The band gap and electron affinity given here for 12 films that contain antimony are results of PBE0@PBE calculations run in GPAW. All crystal structures had previously been relaxed using r2SCAN.

| crystal | crystal structure | film | band gap (eV) | electron affinity (eV) |
|---|---|---|---|---|
| KSbS2(001) | C2/c | 5.8 Å | 2.895 | 2.8 |
| Al4SbAs2P(11-20) | P3m1 | 8.2 Å | 2.629 | 3.2 |
| Al2GaInSbAs3(010) | Cm | 8.3 Å | 2.314 | 3.4 |
| Al4GaSb5(010) | Imm2 | 10.9 Å | 1.823 | 3.6 |
| Al2SbP(11-20) | R3m | 16.6 Å | 1.718 | 3.7 |
| Al2GaSb2As(010) | Imm2 | 19.1 Å | 1.765 | 3.7 |
| Al3SbAs2(110) | – | 12 Å, Sb at the surface | 1.706 | 3.7 |
| B3Sb2As(100) | Imm2 | 7.2 Å | 1.742 | 3.9 |
| Al2SbAs(11-20) | R3m | 10.5 Å | 1.765 | 3.9 |
| InAlSb2(11-20) | P3m1 | 6.7 Å | 1.708 | 3.9 |
| PbSbS2Br(100) | C2/m | 6.8 Å | 1.866 | 4.2 |
| MgSb2O6(100) | P4_2/mnm | 4.7 Å | 4.215 | 5.6 |

The largest electron affinity in the table belongs to MgSb2O6(100), at 5.6 eV, and the smallest to KSbS2(001), at 2.8 eV. In this set, the band gap does not follow the electron affinity in any clear way.